The following table covers 9 crystals that contain mercury. It shows their calculated band gaps, obtained with HSE06 in VASP 6.6.1. Before these calculations, each structure had been relaxed with PBEsol. The mean atomic mass is not a calculated result. It follows directly from the formula of each crystal.

| crystal | structure | band gap (eV) | mean atomic mass (u) |
|---|---|---|---|
| CdHg2Te3 | Cm | 0.4 | 149.4 |
| CdHg2Se3 | Cm | 0.4 | 125.1 |
| HgO | zinc blende | 0.0 | 108.3 |
| MgHgTeSe | Pmm2 | 1.2 | 107.9 |
| Cd5HgSe6 | P-3m1 | 0.0 | 103.0 |
| CdHg2S3 | Cm | 1.0 | 101.6 |
| CsHgF3 | cubic perovskite | 2.4 | 78.1 |
| Ga2HgS4 | I-4 | 2.8 | 66.9 |
| Mg4HgSe4S | R3m | 1.8 | 64.6 |

For most crystals here, the mean atomic mass and the band gap change in opposite directions. A higher mean atomic mass usually comes with a smaller band gap. Not every pair fits. Compare CdHg2Te3 (mean atomic mass 149.4 u, band gap 0.4 eV) with HgO (mean atomic mass 108.3 u, band gap 0.0 eV). The mean atomic mass is higher for CdHg2Te3, and yet the band gap is larger. The same kind of exception appears for CdHg2Se3 and Cd5HgSe6. Although CdHg2Se3 has the higher mean atomic mass of the two (125.1 u against 103.0 u), its band gap of 0.4 eV is larger than that of Cd5HgSe6, which is 0.0 eV. A useful pair is HgO and MgHgTeSe. Their mean atomic mass is almost equal (108.3 u and 107.9 u), but the band gap is 0.0 eV for HgO and 1.2 eV for MgHgTeSe. Of the crystals in the table, 4 contain cadmium. These have a mean band gap of 0.5 eV. The other crystals have a mean of 1.6 eV.